# Crystals of space group Cm: mean nearest-neighbour distance, effective hole mass and density

For 20 crystals of space group Cm, the mean nearest-neighbour distance, effective hole mass and density were calculated with PBE+D3(BJ) using GPAW, and the results are collected in the following table. The mean atomic mass is derived from the composition given by the formula, not from any calculation.

```
crystal,mean nearest-neighbour distance (Å),hole mass (mₑ),mean atomic mass (u),density (g/cm³)
W4Se7S,2.502,0.8,110.0,9.4
W3MoTe4Se4,2.595,1.3,122.8,9.3
WMoTe4,2.712,1.4,131.7,9.0
WMoTe2S2,2.511,0.9,99.9,8.1
Bi4TeSeS4,2.813,0.2,117.1,7.1
NbReWS6,2.400,0.7,72.8,6.9
Hf2SeS3,2.558,0.4,88.7,6.6
WMoS4,2.402,0.7,68.0,6.5
ScSbTe2Se,2.821,0.6,100.2,6.0
GaInTeSe,2.619,0.1,97.8,5.5
GaIn3TeSe3,2.623,0.1,97.3,5.5
Ga3In3Te2Se4,2.567,0.1,93.7,5.4
Ga3Te2Se,2.525,0.3,90.6,5.4
GaIn2Se2S,2.526,0.2,81.6,5.1
Ge2AsP,2.412,0.3,62.8,4.9
As4Se3S3,2.454,0.3,63.3,4.8
AlIn2As2P,2.458,0.1,72.9,4.8
Ga8Se5S3,2.410,0.3,65.6,4.6
AsPI4N2,2.086,1.4,80.2,3.9
AlInS3,2.396,0.8,47.6,3.8
```

In general, the mean atomic mass is higher where the mean nearest-neighbour distance is larger, with some exceptions. The comparison of Ga3In3Te2Se4 with W4Se7S runs against this pattern. Although Ga3In3Te2Se4 has a larger mean nearest-neighbour distance (2.567 Å versus 2.502 Å), its mean atomic mass of 93.7 u is lower than that of W4Se7S (110.0 u). The mean nearest-neighbour distance ranges from 2.086 Å for AsPI4N2 to 2.821 Å for ScSbTe2Se.